### Lattice parameter a and formation energy of crystals of space group P-6 that contain chlorine

The table below lists the lattice parameter a and formation energy of 6 crystals of space group P-6 that contain chlorine, calculated with MACE-MPA-0 in MACE 0.3.16.

```
crystal	a (Å)	formation energy (eV/atom)
LaYBr3Cl3	7.8870	-2.2797
La2Br3Cl3	7.8697	-2.3885
LaY3Cl12	7.6455	-2.4180
LaYCl6	7.5627	-2.4579
LaCeCl6	7.6158	-2.4790
La3YCl12	7.5840	-2.5123
```

The highest formation energy in the table belongs to LaYBr3Cl3 (-2.2797 eV/atom), the lowest to La3YCl12 (-2.5123 eV/atom). Compare the lattice parameter a and formation energy columns: a larger lattice parameter a tends to go with a higher formation energy. One pair that goes against it is LaCeCl6 (lattice parameter a 7.6158 Å, formation energy -2.4790 eV/atom) and LaYCl6 (lattice parameter a 7.5627 Å, formation energy -2.4579 eV/atom). LaCeCl6 has the larger lattice parameter a, yet its formation energy is lower.